The table below lists the minimum direct gaps of 6 crystals of three elements, calculated at the PBE0 level with the unnamed plane-wave code. All structures were first relaxed at the r2SCAN level. The mean atomic mass column comes from the formula alone and involves no calculation.

| crystal | mean atomic mass (u) | minimum direct gap (eV) |
|---|---|---|
| AlInO3 (R-3c) | 38.0 | 4.51 |
| In2TeS (Fmmm) | 97.3 | 0.90 |
| Zr3HfO8 (Pmmm) | 48.3 | 5.77 |
| W2MoO9 (Cmmm) | 50.6 | 2.73 |
| MgPbS2 (I4/mcm) | 73.9 | 0.88 |
| Ga2In3As5 (Imm2) | 85.9 | 1.20 |

Broadly, minimum direct gap and mean atomic mass move in opposite directions: where the minimum direct gap is larger, the mean atomic mass is usually lower. This does not hold for every pair. In2TeS has the larger minimum direct gap (0.90 eV against 0.88 eV for MgPbS2), yet its mean atomic mass is higher: 97.3 u against 73.9 u. For the 3 entries that contain oxygen, the mean minimum direct gap is 4.34 eV. The remaining entries have a mean of 0.99 eV.